We run VASP 6.6.1 with PBE+U on 9 crystals that contain aluminium and report their calculated net spin moment per atom and formation energy in the table. Unlike the other columns, the mean atomic mass depends only on the formula.

| crystal | structure | net moment per atom (μB) | mean atomic mass (u) | formation energy (eV/atom) |
|---|---|---|---|---|
| Na2AlFeF7 | Imma | 0.000 | 23.80 | -3.24 |
| VAl2O5 | I4_1/amd | 0.000 | 23.11 | -2.93 |
| Sr2AlNiO5 | Ima2 | 0.111 | 37.88 | -2.68 |
| Al2Co2Bi2O9 | Pbam | 0.000 | 48.92 | -2.12 |
| Al2Ni3O6 | Pnnm | 0.000 | 29.64 | -2.05 |
| Gd2AlGe3 | Pnma | 2.423 | 93.23 | -0.63 |
| Eu3Al8GaRu3 | P4/mmm | 0.471 | 69.64 | -0.35 |
| Eu6Al22Sn | Fm-3m | 1.513 | 56.00 | -0.16 |
| EuAl8Ga4 | I4/mmm | 0.553 | 49.75 | -0.04 |

A higher mean atomic mass tends to go with a larger net spin moment per atom in this set. An exception is Al2Co2Bi2O9, whose mean atomic mass of 48.92 u is higher than that of Sr2AlNiO5 (37.88 u), while its net spin moment per atom, 0.000 μB, is smaller than that of Sr2AlNiO5, 0.111 μB. Splitting the table, we find a mean net spin moment per atom of 0.028 μB for the 4 crystals that contain oxygen and of 0.992 μB for all others.